For 6 crystals of space group C2/m that contain chlorine, lattice parameter c, band gap and formation energy were calculated with r2SCAN+D3(BJ)-ATM using the unnamed code and are tabulated below.

```
crystal      c (Å)  band gap (eV)  formation energy (eV/atom)
CuAsCl4       6.51            0.4                      -0.641
CuSbCl4       6.64            0.8                      -0.784
CuBiCl4       6.69            0.8                      -0.905
Ti3Br4Cl2F6   5.49            1.0                      -2.615
Ti3Br2Cl4F6   5.48            1.2                      -2.662
NbCl4         8.24            1.3                      -1.596
```

The band gap is largest for NbCl4 (1.3 eV) and smallest for CuAsCl4 (0.4 eV). Where the band gap is larger, the formation energy is mostly lower. The trend does not hold for NbCl4 and Ti3Br4Cl2F6. NbCl4 has the larger band gap, 1.3 eV against 1.0 eV, but its formation energy is higher, -1.596 eV/atom against -2.615 eV/atom.